The formation energies of 7 crystals of four elements were computed at the PBEsol level with Quantum ESPRESSO 7.5. The table below gives the results. Unlike the other columns, the mean atomic mass came from the formula rather than from the calculations. Whether every crystal listed here can be synthesised was not established by the calculations. Some are known only as hypothetical structures.

```
crystal              mean atomic mass (u)  formation energy (eV/atom)
Li8ZrSnO8 (Amm2)                    21.86                       -2.19
TaAlGe2O6 (Fm-3m)                   44.92                       -2.01
Sr4MgHf3O10 (I-4m2)                 59.46                       -3.03
Zr2TaNbN4 (Cm)                      64.04                       -1.61
Ga4InAs4P (I-4)                     72.44                       -0.30
Hf2TiC2N (P-3m1)                    73.81                       -1.33
In7SbAs5P (R3m)                     95.08                       -0.16
```

A higher mean atomic mass tended to go with a higher formation energy. Sr4MgHf3O10 and Li8ZrSnO8 went against this tendency. Sr4MgHf3O10 had the higher mean atomic mass (59.46 u against 21.86 u), yet its formation energy (-3.03 eV/atom) was lower than that of Li8ZrSnO8 (-2.19 eV/atom). The mean formation energy was -2.41 eV/atom for the 3 crystals that contain oxygen and -0.85 eV/atom for all other entries. Across the table, the formation energy ranged from -3.03 eV/atom for Sr4MgHf3O10 to -0.16 eV/atom for In7SbAs5P.